We report here the transverse speed of sound, lattice parameter a and longitudinal speed of sound of 10 crystals of space group P1 that contain oxygen, as calculated at the SevenNet-0 level in SevenNet 0.13.0.

| crystal | transverse speed of sound (km/s) | a (Å) | longitudinal speed of sound (km/s) |
|---|---|---|---|
| Ge3Se5O | 1.646 | 6.067 | 3.1 |
| SiGeSnO6 | 2.292 | 5.011 | 3.8 |
| Ba3SrIn4O10 | 2.548 | 6.028 | 4.9 |
| Li8SeS3O16 | 2.684 | 5.082 | 5.1 |
| BaSr3In4O10 | 2.685 | 5.960 | 5.2 |
| NaLi7HfO6 | 3.259 | 5.529 | 5.7 |
| Al3In5O12 | 3.239 | 5.240 | 6.2 |
| Li3AlGa2SO5 | 3.182 | 5.179 | 6.3 |
| ScAlGa4In2O12 | 3.284 | 6.371 | 6.4 |
| Li2Al2Si3GeO12 | 4.404 | 5.325 | 7.8 |

For the crystals in the table, the lattice parameter a and the transverse speed of sound appear to be unrelated. Crystals that contain indium, of which there are 4, show a mean lattice parameter a of 5.900 Å, against 5.365 Å for the rest of the table. At 6.371 Å, the lattice parameter a of ScAlGa4In2O12 is the largest in the set. The smallest value, 5.011 Å, belongs to SiGeSnO6.